**Calculated electron mean free path at 300 K, electron–phonon coupling constant, basal-plane Drude plasma energy and mean nearest-neighbour distance of crystals of space group R-3m**

The table below lists the electron mean free path at 300 K, electron–phonon coupling constant, basal-plane Drude plasma energy and mean nearest-neighbour distance of 9 crystals of space group R-3m, all calculated with r2SCAN in the unnamed plane-wave code.

| crystal | electron mean free path at 300 K (nm) | electron–phonon coupling λ | basal-plane Drude plasma energy (eV) | mean nearest-neighbour distance (Å) |
|---|---|---|---|---|
| ZrAlC2 | 4.17 | 0.68 | 5.85 | 2.2414 |
| ZrNbC2 | 4.94 | 0.65 | 5.59 | 2.2769 |
| HfTaC2 | 6.26 | 0.59 | 6.35 | 2.2575 |
| LuZrN2 | 8.05 | 0.50 | 6.46 | 2.3100 |
| NiIr | 4.89 | 0.44 | 7.85 | 2.5681 |
| Sc2AsS | 7.89 | 0.32 | 4.88 | 2.6722 |
| Hf2GaC | 9.99 | 0.32 | 5.25 | 2.4293 |
| Sc2AsSe | 8.09 | 0.28 | 4.79 | 2.7116 |
| Sc2AsTe | 7.66 | 0.26 | 4.21 | 2.7772 |

Here basal-plane Drude plasma energy and electron–phonon coupling constant go hand in hand. Where the basal-plane Drude plasma energy is higher, the electron–phonon coupling constant is usually larger too. Not every crystal fits. NiIr has a basal-plane Drude plasma energy of 7.85 eV and ZrAlC2 one of 5.85 eV, so the basal-plane Drude plasma energy of NiIr is higher. Yet the electron–phonon coupling constant of NiIr is smaller: 0.44 against 0.68.